## The volume per atom, lattice parameter c and density of states near the Fermi level of crystals of space group Pmn2_1 that contain tin

Using PBEsol calculations run in SIESTA 5.4.2, the volume per atom, lattice parameter c and density of states near the Fermi level were determined for 10 crystals of space group Pmn2_1 that contain tin. The results are shown below. Of the quantities in the table, the mean atomic mass is the one that follows from the formula rather than from a calculation.

```
crystal  volume per atom (Å³)  c (Å)  mean atomic mass (u)  DOS within 0.2 eV of the Fermi level (states/eV per atom)
PdPtSn2                 19.32   6.31                 134.7                                                      0.248
Cu2AgSn                 15.58   5.54                  88.4                                                      0.284
Pt2SiSn                 17.18   6.08                 134.2                                                      0.284
TaSiSnC                 15.49   4.35                  84.9                                                      0.463
SnGeSiC                 17.13   5.04                  57.9                                                      0.277
SiSnPbC                 20.25   5.32                  91.5                                                      0.366
NiPdSn2                 17.91   6.07                 100.6                                                      0.270
ZrSiSnC                 16.85   4.47                  62.5                                                      0.556
TiSiSnC                 15.38   4.27                  51.7                                                      0.600
CuAg2Sn                 16.96   5.84                  99.5                                                      0.256
```

The density of states near the Fermi level and the lattice parameter c broadly move in opposite directions. Where the density of states near the Fermi level is higher, the lattice parameter c is usually smaller. The trend does not hold for every pair. For Pt2SiSn the density of states near the Fermi level is 0.284 states/eV per atom, higher than the 0.256 states/eV per atom of CuAg2Sn, but the lattice parameter c of Pt2SiSn is 6.08 Å, which is larger than the 5.84 Å found for CuAg2Sn.